### Crystals of space group P2/m compared by volume per atom, formation energy and lattice parameter b

For 8 crystals of space group P2/m, the table gives the volume per atom, formation energy and lattice parameter b as calculated with PBE+D3(BJ) in GPAW. The mean atomic mass does not come from the calculations. It follows from the formula.

```
crystal    volume per atom (Å³)  formation energy (eV/atom)  mean atomic mass (u)  b (Å)
Zr2TiSnS8                  21.0                      −1.299                 50.46  3.575
ZrTiSn2S8                  21.3                      −0.978                 52.75  3.583
HfVSe4                     21.5                      −0.957                 90.89  3.535
ZrSnS4                     22.2                      −1.054                 56.36  3.637
HfSeS                      22.9                      −1.516                 96.51  3.662
NbSbSe4                    24.0                      −0.490                 88.43  3.665
Zr3TaTe8                   27.2                      −0.746                122.95  3.805
ScAgBr4                    28.2                      −1.438                 78.74  3.891
```

Where the volume per atom is larger, the lattice parameter b tends to be larger too. The tendency fails for HfVSe4 against Zr2TiSnS8: the volume per atom of HfVSe4 is larger (21.5 Å³ versus 21.0 Å³), and still its lattice parameter b is smaller (3.535 Å versus 3.575 Å).

On average, the lattice parameter b is 3.598 Å for the 3 crystals that contain tin and 3.712 Å for the others. We find the largest lattice parameter b for ScAgBr4, at 3.891 Å, and the smallest lattice parameter b for HfVSe4, at 3.535 Å.